### Computed transverse speed of sound and Young's modulus for crystals that contain aluminium

Each row is one of 11 crystals that contain aluminium, and the columns give its transverse speed of sound and Young's modulus as calculated with PET-OMat-S using UPET.

| crystal | transverse speed of sound (km/s) | Young's modulus (GPa) |
|---|---|---|
| AlIn2Sb3 (I-4m2) | 2.0 | 52 |
| ZnAlSbSe (R3m) | 2.4 | 66 |
| Zn2AlCuSe4 (I-42m) | 2.4 | 74 |
| Al3GaIn2Sb2As4 (Cm) | 2.5 | 76 |
| AlIn5P6 (Pm) | 2.8 | 84 |
| Al5GaAs5P (Pmm2) | 3.3 | 102 |
| Ba2TaAlO6 (P4/mmm) | 3.7 | 247 |
| Al5InP6 (Cm) | 4.0 | 110 |
| Mn4Al5Co (P4/mmm) | 4.1 | 226 |
| Al2Ga2InN5 (R3m) | 4.3 | 239 |
| Sc2Al2GaN5 (Imm2) | 4.3 | 184 |

Where the transverse speed of sound is higher, the Young's modulus is usually higher too. Not every pair follows this. For Sc2Al2GaN5 and Ba2TaAlO6 the transverse speed of sound is 4.3 km/s and 3.7 km/s, and the Young's modulus is 184 GPa and 247 GPa, so Sc2Al2GaN5 has the higher transverse speed of sound but the lower Young's modulus. Averaged over the 3 crystals that contain antimony, the Young's modulus is 65 GPa. The remaining crystals average 158 GPa. Among these crystals, AlIn2Sb3 has the lowest Young's modulus (52 GPa) and Ba2TaAlO6 the highest (247 GPa).